Here we look at 9 crystals of space group C2/c. The table shows their net spin moments per atom. We calculated these values with r2SCAN, using VASP. The structures used here were not relaxed with the same method. They were relaxed beforehand with PBE+U. The average atomic mass is given for reference. It follows from the formula of each crystal.

```
crystal	mean atomic mass (u)	net moment per atom (μB)
InFeF4	41.11	0.00
MnTlFeF6	47.68	0.00
Na2Li3VO5	17.98	0.00
Sr3VCrO6	41.98	0.09
BaGaNiF7	39.87	0.20
Na3CoP2O8	22.70	0.29
K3CoGe2O7	33.34	0.31
LiMnHgF6	41.83	0.44
NaMn2SnF9	32.50	0.62
```

Look at Sr3VCrO6 and LiMnHgF6. They nearly share the same mean atomic mass: 41.98 u against 41.83 u. But the net spin moment per atom of Sr3VCrO6 is 0.09 μB, while that of LiMnHgF6 is 0.44 μB. Next, compare the mean atomic mass with the net spin moment per atom. In this table, the two show no clear relation. Now split the table into two groups. 3 crystals contain manganese. Their mean net spin moment per atom is 0.35 μB. The remaining crystals have a mean net spin moment per atom of 0.15 μB. Calculations like these cannot tell us whether every one of these crystals can be made. Some of them exist only on paper.